Below are the effective electron mass, effective hole mass, electronic permittivity and band gap of 6 crystals of four elements. Every value was computed with HLE16 using VASP. For the structures, we used geometries relaxed with HSE06.

\begin{tabular}{lrrrrr}
\hline
crystal & structure & electron mass (mₑ) & hole mass (mₑ) & electronic relative permittivity & band gap (eV) \\
\hline
Zn2GeSnO6 & R3 & 0.296 & 3.701 & 3.633 & 3.1 \\
Si2GeSn3N8 & Cm & 0.217 & 0.830 & 6.155 & 1.6 \\
BaSr3Sb2O & I4mm & 0.342 & 0.416 & 6.925 & 1.6 \\
BaCa3Sb2O & I4mm & 0.331 & 0.378 & 7.490 & 1.4 \\
B8SbAsP6 & Amm2 & 0.346 & 0.294 & 8.944 & 1.6 \\
AlGa2As2P & Imm2 & 0.109 & 0.245 & 8.902 & 1.6 \\
\hline
\end{tabular}

The electronic permittivity is highest for B8SbAsP6 and lowest for Zn2GeSnO6, at 8.944 and 3.633 respectively. On the whole, crystals with a larger effective hole mass have a lower electronic permittivity, though the trend is not strict. This does not hold for B8SbAsP6 and AlGa2As2P. The effective hole mass of B8SbAsP6 is larger (0.294 mₑ against 0.245 mₑ), but its electronic permittivity of 8.944 is higher than the 8.902 of AlGa2As2P. The 3 crystals that contain oxygen have a mean electronic permittivity of 6.016, compared with 8.000 for the rest.